The values in the table are computed ones: the maximum atomic spin moment and maximum gap near the Fermi level of 17 lead-doped crystals that contain oxygen, from r2SCAN runs in VASP. We did not relax the structures with the same method. They had been relaxed with PBEsol before these calculations.

\begin{tabular}{lrrrr}
\hline
crystal & crystal structure & defect & max. spin moment of an atom (μB) & max. gap near the Fermi level (eV) \\
\hline
CuCrO2 & C2/m & Pb-doped, cell of 32 atoms & 2.828 & 1.0 \\
RbAgO & I4/mmm & Pb-doped, cell of 36 atoms & 0.195 & 1.4 \\
Ba2TiMnO6 & Fm-3m & Pb-doped, cell of 40 atoms & 2.727 & 1.4 \\
AlGa2InO6 & R3 & Pb-doped, cell of 40 atoms & 0.252 & 1.5 \\
ScAlIn2O6 & R3 & Pb-doped, cell of 40 atoms & 0.241 & 1.6 \\
ScGa2InO6 & R3 & Pb-doped, cell of 40 atoms & 0.210 & 1.7 \\
AlGaO3 & C2/m & Pb-doped, cell of 30 atoms & 0.184 & 1.7 \\
LuAgO2 & R-3m & Pb-doped, cell of 28 atoms & 0.219 & 1.8 \\
LiAl4Cu3O8 & C2 & Pb-doped, cell of 32 atoms & 0.429 & 1.9 \\
Sc2AlGaO6 & R3 & Pb-doped, cell of 40 atoms & 0.215 & 2.1 \\
Sc3InO6 & R3 & Pb-doped, cell of 40 atoms & 0.242 & 2.2 \\
NaScO2 & R-3m & Pb-doped, cell of 28 atoms & 0.248 & 2.3 \\
Li7NbO6 & R3 & Pb-doped, cell of 28 atoms & 0.671 & 2.4 \\
ScAuO2 & R-3m & Pb-doped, cell of 28 atoms & 0.100 & 2.6 \\
AlBiO3 & R3c & Pb-doped, cell of 40 atoms & 0.214 & 2.7 \\
Li3PO4 & P-43n & Pb-doped, cell of 32 atoms & 0.602 & 3.2 \\
Al2O3 & R-3c & Pb-doped, cell of 40 atoms & 0.282 & 3.3 \\
\hline
\end{tabular}

Taken side by side, the maximum atomic spin moment and the maximum gap near the Fermi level of these crystals scatter without a clear pattern. For Pb-doped ScGa2InO6 the maximum atomic spin moment is 0.210 μB, for Pb-doped AlBiO3 it is 0.214 μB, almost the same. Their maximum gap near the Fermi level, on the other hand, is 1.7 eV and 2.7 eV. In the maximum gap near the Fermi level column the two ends are Pb-doped Al2O3 and Pb-doped CuCrO2: Pb-doped Al2O3 has the largest maximum gap near the Fermi level with 3.3 eV, and Pb-doped CuCrO2 the smallest maximum gap near the Fermi level with 1.0 eV.